**Crystals with the hcp structure: calculated minimum optical phonon frequency and lattice parameter a**

We calculated the minimum optical phonon frequency and lattice parameter a of 10 crystals with the hcp structure with r2SCAN in VASP, and the table collects the results.

```json
[
  {"crystal": "Sr", "min. optical phonon at Γ (cm⁻¹)": 39.1, "a (Å)": 4.287},
  {"crystal": "Ta", "min. optical phonon at Γ (cm⁻¹)": -74.7, "a (Å)": 2.894},
  {"crystal": "Sc", "min. optical phonon at Γ (cm⁻¹)": 127.8, "a (Å)": 3.333},
  {"crystal": "Lu", "min. optical phonon at Γ (cm⁻¹)": 72.5, "a (Å)": 3.506},
  {"crystal": "Al", "min. optical phonon at Γ (cm⁻¹)": 163.2, "a (Å)": 2.820},
  {"crystal": "Ti", "min. optical phonon at Γ (cm⁻¹)": 147.2, "a (Å)": 2.938},
  {"crystal": "Mn", "min. optical phonon at Γ (cm⁻¹)": -107.4, "a (Å)": 2.454},
  {"crystal": "Pt", "min. optical phonon at Γ (cm⁻¹)": -27.4, "a (Å)": 2.738},
  {"crystal": "Tl", "min. optical phonon at Γ (cm⁻¹)": 29.4, "a (Å)": 3.551},
  {"crystal": "Be", "min. optical phonon at Γ (cm⁻¹)": 477.8, "a (Å)": 2.267}
]
```

In this table, the lattice parameter a and the minimum optical phonon frequency show no clear relation. The largest lattice parameter a belongs to Sr, at 4.287 Å. The smallest belongs to Be, at 2.267 Å. When a phonon frequency is listed as negative, the frequency is in fact imaginary. This indicates that the structure, in this form, is not stable.